Table of maximum gap near the Fermi level and distance to the site's neighbours for point defects in crystals that contain iodine

The table below gives the maximum gap near the Fermi level and distance to the site's neighbours of 6 point defects in crystals that contain iodine, calculated with rev-vdW-DF2 in Quantum ESPRESSO.

```
crystal	crystal structure	defect	max. gap near the Fermi level (eV)	mean distance to neighbours (Å)
BiIO	P4/nmm	Pb-doped, cell of 24 atoms	1.646	2.516
SbI3	R-3	Se-doped, cell of 32 atoms	1.931	2.642
SbSI	Pnma	Sn-doped, cell of 24 atoms	1.185	2.680
BiI	C2/m	Se-doped, cell of 24 atoms	0.370	2.763
SbSeI	P2_1/c	Br-doped, cell of 36 atoms	1.250	2.997
Bi2TeI	R-3m	6.25% Pb, −1.6% biaxial strain in the (0001) plane	0.222	3.222
```

If we sort the table by distance to the site's neighbours, Bi2TeI with 6.25% Pb comes out on top with 3.222 Å and Pb-doped BiIO at the bottom with 2.516 Å. In most cases, going to a crystal with a larger distance to the site's neighbours brings a smaller maximum gap near the Fermi level. The tendency does not hold everywhere. Take Se-doped SbI3 and Pb-doped BiIO: Se-doped SbI3 has the larger distance to the site's neighbours, 2.642 Å against 2.516 Å, but its maximum gap near the Fermi level of 1.931 eV is larger than the 1.646 eV of Pb-doped BiIO.